Iron-doped crystals: maximum atomic spin moment and distance to the site's neighbours

12 iron-doped crystals listed. Their maximum atomic spin moment and distance to the site's neighbours were calculated with PBE, run in GPAW.

| crystal | crystal structure | defect | max. spin moment of an atom (μB) | mean distance to neighbours (Å) |
|---|---|---|---|---|
| LiPd2Sn | Heusler | Fe-doped, cell of 32 atoms | 2.14 | 2.71 |
| CrGeTe3 | – | Fe-doped, sheet, cell of 30 atoms | 2.84 | 2.67 |
| MnSe | R-3m | Fe-doped, cell of 28 atoms | 4.05 | 2.65 |
| Cu | fcc | Fe-doped, cell of 27 atoms | 2.64 | 2.58 |
| MnS | R-3m | Fe-doped, cell of 28 atoms | 4.03 | 2.52 |
| MgZnSe2 | P-4m2 | Fe-doped, cell of 32 atoms | 3.17 | 2.47 |
| GaS | – | Fe-doped, sheet, cell of 36 atoms | 3.36 | 2.35 |
| VB2 | P6/mmm | Fe-doped, cell of 24 atoms | 1.85 | 2.30 |
| MnGa2S4 | – | Fe-doped, sheet, cell of 28 atoms | 3.78 | 2.29 |
| TaSiC2 | P6_3mc | Fe-doped, cell of 32 atoms | 2.41 | 2.04 |
| GaF3 | R-3c | Fe-doped, cell of 32 atoms | 4.16 | 1.96 |
| Mn2CrO6 | – | Fe-doped, sheet, cell of 36 atoms | 2.80 | 1.91 |

- Maximum atomic spin moment and distance to the site's neighbours do not follow each other here in any clear way.
- Close in maximum atomic spin moment, not in distance to the site's neighbours. Fe-doped CrGeTe3: 2.84 μB and 2.67 Å. Fe-doped Mn2CrO6: 2.80 μB and 1.91 Å.
- Distance to the site's neighbours runs from 1.91 Å for Fe-doped Mn2CrO6 up to 2.71 Å for Fe-doped LiPd2Sn.